The table lists the minimum direct gaps of 12 crystals that contain zinc, calculated with revTPSS in VASP. The crystal structures were relaxed beforehand with PBEsol. The mean atomic mass comes from the chemical formula, not from the calculations.

```
crystal      structure  mean atomic mass (u)  minimum direct gap (eV)
ZnPb3Se4          P3m1                125.36                    1.345
Zn2Hg3Se2S3        R3m                 98.67                    0.207
Zn2Cd3Se2S3        R3m                 72.21                    1.321
MgZn3Se4           R3m                 67.04                    1.698
HfZnCu2S4          I-4                 62.40                    1.690
Mg3ZnSe4          P3m1                 56.77                    2.204
ZnS               P3m1                 48.72                    2.368
MgZn4S5            R3m                 44.61                    2.451
MgZn3S4            R3m                 43.59                    2.461
Mg2ZnCdO4       P4/mmm                 36.30                    2.286
MgZn2O3           Imm2                 33.84                    1.411
ScZnAlO4           R3m                 28.76                    3.222
```

Crystals with a larger minimum direct gap mostly have a lower mean atomic mass. ZnS and MgZn2O3 run against this tendency: ZnS has the larger minimum direct gap (2.368 eV against 1.411 eV), yet its mean atomic mass is higher, 48.72 u against 33.84 u. MgZn4S5 and Mg2ZnCdO4 form a further exception. The minimum direct gap of MgZn4S5, 2.451 eV, is larger than the 2.286 eV of Mg2ZnCdO4, but its mean atomic mass, 44.61 u, is higher than the 36.30 u of Mg2ZnCdO4. For ZnPb3Se4, the minimum direct gap is 1.345 eV and the mean atomic mass 125.36 u. For Zn2Cd3Se2S3, these are 1.321 eV and 72.21 u, close in the first but not in the second. A mean minimum direct gap of 1.355 eV holds for the 5 crystals that contain selenium. The remaining ones average 2.270 eV. At 3.222 eV, the minimum direct gap of ScZnAlO4 is the largest in the set, and at 0.207 eV, that of Zn2Hg3Se2S3 is the smallest.